This entry recorded the Debye temperature, shear modulus and bulk modulus of 16 crystals that contain scandium. All values were calculated at the MACE-MPA-0 level with MACE 0.3.16. The calculations did not settle whether each of these crystals can be made. Some of them exist only on paper.

| crystal | elastic Debye temperature (K) | shear modulus (GPa) | bulk modulus (GPa) |
|---|---|---|---|
| ScInN2 (P4/mmm) | 609.6 | 115.37 | 180.8 |
| Sc3AlGaN5 (Cm) | 739.5 | 114.11 | 195.4 |
| Sc3AlO6 (R-3) | 706.9 | 86.89 | 178.7 |
| YScAlN3 (Pm) | 621.5 | 86.80 | 156.5 |
| ScNbGe2O8 (I-4) | 554.8 | 71.88 | 194.6 |
| Sc3Al3Ga2N8 (Pm) | 600.0 | 68.40 | 151.7 |
| ScGaB2N4 (Amm2) | 599.8 | 60.95 | 224.0 |
| ScTaO4 (C2/m) | 436.1 | 56.58 | 158.6 |
| ScRuBi2O6 (P4/mmm) | 364.9 | 55.23 | 160.5 |
| ScAlO3 (P3m1) | 567.4 | 51.72 | 87.1 |
| Sc3Ga2InN6 (R3) | 440.0 | 47.63 | 115.7 |
| SrScFe4Ge4 (C2/m) | 320.0 | 39.31 | 75.8 |
| Sc2TeS2 (Immm) | 321.0 | 30.25 | 42.8 |
| ScPdSn (half-Heusler) | 241.4 | 27.70 | 77.2 |
| MgSc4ZnS8 (F-43m) | 366.1 | 26.98 | 71.1 |
| ScTlTeSe (R3m) | 190.0 | 20.28 | 33.7 |

The crystals with the higher shear modulus generally also had the higher Debye temperature. The tendency did not hold for SrScFe4Ge4 and MgSc4ZnS8. With a higher shear modulus (39.31 GPa against 26.98 GPa), SrScFe4Ge4 nevertheless had the lower Debye temperature of the two (320.0 K against 366.1 K).